Density and volume per atom across crystals of four elements

For 7 crystals of four elements we calculated the density and volume per atom with PET-MAD-S 1.6 in UPET 0.3.1, and the results are gathered in the table below. Note on the columns: the mean atomic mass follows from the formula alone and does not depend on the calculations.

```
crystal	structure	mean atomic mass (u)	density (g/cm³)	volume per atom (Å³)
ZrHf3In6Au6	I-42m	156.09	13.1	19.73
Zr2HfTiO8	P-4m2	44.73	6.8	10.92
GaAgSeS	P-4	72.16	5.2	23.14
NaCuSnN2	P-4m2	46.65	5.0	15.43
Si3Ge3SnC	Cm	54.11	4.6	19.37
MgZnSi2N4	P3m1	25.24	4.0	10.60
Rb2LiRhCl6	P-3m1	49.35	3.2	25.31
```

Of all the crystals in the table, Rb2LiRhCl6 has the largest volume per atom at 25.31 Å³, while MgZnSi2N4 has the smallest at 10.60 Å³. The mean atomic mass and the volume per atom broadly move together here, with a higher mean atomic mass typically paired with a larger volume per atom. One exception to this is ZrHf3In6Au6, which has a higher mean atomic mass than Rb2LiRhCl6 (156.09 u against 49.35 u), yet its volume per atom of 19.73 Å³ is smaller than the 25.31 Å³ of Rb2LiRhCl6. Whether all of these crystals can be made is not something these calculations can answer, and some of them exist only on paper.